## Values of formation energy and Debye temperature in crystals that contain indium

The table lists the formation energy and Debye temperature of 12 crystals that contain indium, calculated with SevenNet-l3i5 in SevenNet.

| crystal | structure | formation energy (eV/atom) | elastic Debye temperature (K) |
|---|---|---|---|
| Al5In | C2/m | 0.09 | 172 |
| InAgS2 | R-3m | -0.35 | 182 |
| In3AgAs2Se2 | P-4m2 | -0.34 | 194 |
| ScGa2InS6 | P-3m1 | -0.80 | 288 |
| Al2In3As3P2 | Cm | -0.36 | 297 |
| GdGa2InO6 | Cm | -2.08 | 386 |
| AlIn3N4 | P3m1 | -0.23 | 421 |
| ScZn4InO7 | P6_3/mmc | -1.83 | 425 |
| YScIn2N4 | P1 | -0.77 | 502 |
| AlGa4InN6 | Cm | -0.55 | 559 |
| Y2Sc3InN6 | P3m1 | -1.48 | 615 |
| Al3InO6 | R3 | -2.60 | 715 |

- On the whole, the Debye temperature falls as the formation energy rises, though the trend admits exceptions.
- AlGa4InN6 has a higher formation energy than GdGa2InO6 (-0.55 eV/atom against -2.08 eV/atom), yet its Debye temperature is higher, at 559 K against 386 K.
- The tendency is also broken by AlIn3N4 and ScGa2InS6, since the higher formation energy belongs to AlIn3N4 (-0.23 eV/atom, against -0.80 eV/atom for ScGa2InS6) while AlIn3N4 has the higher Debye temperature (421 K, against 288 K).